**Calculated effective electron mass and band gap for crystals that contain calcium**

Here are calculated values for 7 crystals that contain calcium, covering effective electron mass and band gap, obtained with LDA using GPAW 26.7.0. The crystal structures were relaxed beforehand with PBE. Unlike the other columns, the mean atomic mass is simply worked out from the formula.

```
crystal	structure	electron mass (mₑ)	mean atomic mass (u)	band gap (eV)
CaLiAlF6	P-31c	0.575	21	7.30
CaLiInF6	P-31c	0.650	31	5.24
CaCdF4	R-3m	0.538	38	3.95
CsCaF3	cubic perovskite	0.447	46	6.54
CaHfO3	cubic perovskite	0.500	53	3.51
Ca2SbF	R-3m	0.263	55	0.73
CaCdAsBr	Pmm2	0.241	77	0.90
```

The effective electron mass is largest for CaLiInF6, at 0.650 mₑ, and smallest for CaCdAsBr, at 0.241 mₑ. There is a general tendency for the effective electron mass to be smaller where the mean atomic mass is higher, with some exceptions. This does not hold for CaLiInF6 and CaLiAlF6: the mean atomic mass of CaLiInF6 is higher (31 u compared with 21 u), but its effective electron mass is larger, 0.650 mₑ against 0.575 mₑ. Calculations like these do not tell us whether all of these crystals can actually be made, and some of them exist only on paper.